## Crystals of three elements: elastic constant C11, band gap and Young's modulus

The table below lists the elastic constant C11, band gap and Young's modulus of 12 crystals of three elements, all calculated with PBE in Quantum ESPRESSO.

```
crystal          structure  C11 (GPa)  band gap (eV)  Young's modulus (GPa)
LiPbI3    cubic perovskite      36.85          1.418                  13.67
Y2MgSe4             spinel      70.00          1.322                  50.83
Zn4Te3Se              P3m1      77.83          0.591                  58.14
NaBiF4                R-3m     101.97          4.473                  58.70
Li7Au2N3              R-3m     104.44          0.254                  94.92
InH2F               P4/mmm     110.47          0.000                  68.08
Mg4ZnSe5              I4/m     114.06          0.979                  99.07
GaIn2P3               P3m1     114.51          0.417                  89.41
NaNbSe2           P6_3/mmc     127.34          0.479                  95.15
Al3BP4               P-43m     152.30          1.047                 147.05
SiSnC2              P6_3mc     321.65          1.134                 276.87
ZrHfN2              P4/mmm     455.33          0.000                 383.25
```

Crystals with a higher elastic constant C11 mostly have a higher Young's modulus as well. A case that runs against it is InH2F, whose elastic constant C11 of 110.47 GPa exceeds the 104.44 GPa of Li7Au2N3, while its Young's modulus of 68.08 GPa is lower than the value for Li7Au2N3, 94.92 GPa. With PBE, calculated band gaps usually fall below the measured values.